This memo collects calculated density of states near the Fermi level and layer spacing for 11 sheets that contain sulfur. The calculations were run with LDA in SIESTA 5.4.2.

| crystal | form | DOS within 0.2 eV of the Fermi level (states/eV per atom) | layer spacing (Å) |
|---|---|---|---|
| GaIn2S4 | 2 layers | 0.430 | 12.38 |
| Nb2CS2 | 2 layers | 0.269 | 8.41 |
| Pt2TeS | 4 layers | 0.521 | 6.41 |
| NbS2 | parallel, S over S | 0.816 | 6.27 |
| ReMo2SeS5 | 2 layers | 0.517 | 6.05 |
| VSeS | 2 layers | 0.833 | 5.89 |
| Sn2TeSeS2 | 2 layers | 0.141 | 5.87 |
| TaS2 | 4 layers | 0.741 | 5.86 |
| VS2 | 3 layers | 0.637 | 5.51 |
| Cu2TeS | 3 layers | 0.596 | 5.48 |
| TiS2 | 5 layers | 0.211 | 5.45 |

At the upper end of the density of states near the Fermi level values is VSeS, with 0.833 states/eV per atom. At the lower end is Sn2TeSeS2, with 0.141 states/eV per atom. The density of states near the Fermi level does not follow the layer spacing in any clear way across this set. The layer spacing of Sn2TeSeS2 (5.87 Å) is close to that of TaS2 (5.86 Å), but the density of states near the Fermi level is clearly different, at 0.141 states/eV per atom against 0.741 states/eV per atom.